We report the density of states near the Fermi level and work function of 14 single layers that contain tellurium, calculated at the PBEsol level with Quantum ESPRESSO 7.5.

| crystal | DOS within 0.2 eV of the Fermi level (states/eV per atom) | work function (eV) |
|---|---|---|
| Nb2Te3Se | 0.9 | 5.10 |
| WTe2 | 0.2 | 4.41 |
| Zr2VWTe8 | 0.6 | 4.64 |
| VMoTe4 | 0.7 | 4.95 |
| SnTe5 | 0.4 | 4.96 |
| Ga2Te2Se | 0.4 | 5.08 |
| VWTe4 | 0.6 | 4.86 |
| MnFeP2Te6 | 0.3 | 4.49 |
| CuTe | 0.3 | 4.40 |
| TaMoTe4 | 0.7 | 4.97 |
| NbMoTe4 | 0.7 | 5.00 |
| MoGeTe3 | 0.6 | 4.82 |
| TaMoTe2S2 | 0.6 | 4.49 |
| TiMoTe4 | 0.6 | 4.81 |

Crystals with a higher density of states near the Fermi level tend to have a larger work function as well. The trend does not hold for VMoTe4 and Ga2Te2Se. Although VMoTe4 has the higher density of states near the Fermi level (0.7 states/eV per atom versus 0.4 states/eV per atom), its work function of 4.95 eV is smaller than the 5.08 eV of Ga2Te2Se. In this set, the work function spans 4.40 eV (CuTe) to 5.10 eV (Nb2Te3Se).